# Mean nearest-neighbour distance, bulk modulus, density and formation energy of crystals of three elements

I calculated the mean nearest-neighbour distance, bulk modulus, density and formation energy of 13 crystals of three elements with MACE-MPA-0+D3(BJ) in MACE 0.3.16, and the results are in the table below.

```
crystal                    mean nearest-neighbour distance (Å)  bulk modulus (GPa)  density (g/cm³)  formation energy (eV/atom)
SnSiO4 (P-3m1)                                            1.74                  92            2.642                     -1.9952
Li7Cu2N3 (R-3m)                                           1.96                  81            2.870                     -0.4237
Al4As3P (P-43m)                                           2.40                  93            3.423                     -0.4611
MgTiO3 (cubic perovskite)                                 2.07                 174            3.571                     -2.6959
MgZnSe2 (P3m1)                                            2.49                  55            4.203                     -0.9553
Al3InO6 (R-3)                                             1.89                 176            4.606                     -2.8222
Sn4SeS7 (R3m)                                             2.58                  52            4.660                     -0.5381
Zn5HgS6 (P3m1)                                            2.35                  74            4.872                     -0.7413
In2SeS (P-1)                                              2.59                  43            5.673                     -0.5538
GaTlS2 (P3m1)                                             2.48                  28            5.689                     -0.4006
Sn6Se11S (Cm)                                             2.70                  29            5.825                     -0.4243
BaSnO3 (cubic perovskite)                                 2.25                 140            7.026                     -2.4619
W2TeSe3 (C2/m)                                            2.57                  64            9.284                     -0.4607
```

The bulk modulus and the mean nearest-neighbour distance mostly move in opposite directions here: when the bulk modulus is higher, the mean nearest-neighbour distance tends to be smaller. This does not hold for MgTiO3 and SnSiO4. Although MgTiO3 has a higher bulk modulus, 174 GPa against 92 GPa, its mean nearest-neighbour distance of 2.07 Å is larger than the 1.74 Å of SnSiO4. Of Sn4SeS7 and GaTlS2, Sn4SeS7 has the higher bulk modulus, 52 GPa to 28 GPa, and still its mean nearest-neighbour distance (2.58 Å) is larger than that of GaTlS2 (2.48 Å). So this pair breaks the tendency too. SnSiO4 and Al4As3P have nearly the same bulk modulus (92 GPa and 93 GPa), but clearly different mean nearest-neighbour distances: 1.74 Å against 2.40 Å.